## Minimum direct gap and effective electron mass of crystals of space group R3

With PBE in CP2K 2026.2, the minimum direct gap and effective electron mass were calculated for 8 crystals of space group R3. The results are listed in the table. Before these calculations, the structures had been relaxed with PBEsol. Unlike the other columns, the mean atomic mass is taken from the formula. No calculation is needed for it.

```
crystal      minimum direct gap (eV)  mean atomic mass (u)  electron mass (mₑ)
Nb2PbO6                         2.70                    54               4.022
Hf3Si3N8                        2.86                    52               0.967
TaNbAg2O6                       1.79                    59               0.617
Mg2HfSnO6                       3.60                    44               0.407
ScAlGaInS6                      1.37                    45               0.404
Al3InO6                         3.78                    29               0.365
ScAlGaInO6                      3.45                    35               0.341
ScAlGaInSe6                     0.70                    73               0.284
```

The minimum direct gap ranges from 0.70 eV for ScAlGaInSe6 to 3.78 eV for Al3InO6. When the crystals are compared, a larger minimum direct gap is usually matched by a lower mean atomic mass.

Against this tendency, the mean atomic mass of Nb2PbO6 (54 u) is higher than that of ScAlGaInS6 (45 u), although Nb2PbO6 has a larger minimum direct gap (2.70 eV against 1.37 eV). Down one group, with all else kept, the minimum direct gap falls step by step: ScAlGaInO6 3.45 eV, ScAlGaInS6 1.37 eV, ScAlGaInSe6 0.70 eV.